**Calculated estimated Vickers hardness, effective electron mass, density and transverse speed of sound for crystals that contain indium**

Listed here are 12 crystals that contain indium together with their estimated Vickers hardness, effective electron mass, density and transverse speed of sound. The values were computed with PBE in VASP 6.6.1.

| crystal | structure | estimated Vickers hardness (GPa) | electron mass (mₑ) | density (g/cm³) | transverse speed of sound (km/s) |
|---|---|---|---|---|---|
| Al2InN3 | Cmc2_1 | 14.4 | 0.25 | 4.8 | 4.460 |
| AlGaIn2N4 | Pm | 10.9 | 0.09 | 5.8 | 3.511 |
| AlInP2 | P-4m2 | 5.8 | 0.16 | 3.6 | 3.253 |
| Ga2In3P5 | I-4m2 | 5.6 | 0.06 | 4.4 | 2.905 |
| GaIn2P3 | Cmc2_1 | 5.5 | 0.06 | 4.4 | 2.853 |
| Ga2In3AsP4 | R3m | 5.3 | 0.04 | 4.6 | 2.774 |
| AlInAs2 | P-4m2 | 4.8 | 0.04 | 4.6 | 2.626 |
| InP | zinc blende | 4.7 | 0.04 | 4.6 | 2.616 |
| Al2In2SbAs2P | Pmm2 | 4.6 | 0.05 | 4.5 | 2.613 |
| Al3InSb2As2 | Pmm2 | 4.6 | 0.06 | 4.3 | 2.636 |
| Al3In3Sb2As3P | P31m | 4.3 | 0.04 | 4.6 | 2.500 |
| Al2InSb3 | P3m1 | 3.8 | 0.04 | 4.6 | 2.353 |

A higher transverse speed of sound mostly goes together with a higher estimated Vickers hardness in this table. Against the tendency, Al3InSb2As2 shows a higher transverse speed of sound than InP (2.636 km/s against 2.616 km/s) together with a lower estimated Vickers hardness (4.6 GPa against 4.7 GPa). The highest transverse speed of sound in the table is that of Al2InN3, at 4.460 km/s, and the lowest is that of Al2InSb3, at 2.353 km/s. The 4 crystals that contain antimony have a mean transverse speed of sound of 2.526 km/s. The others have a mean of 3.125 km/s.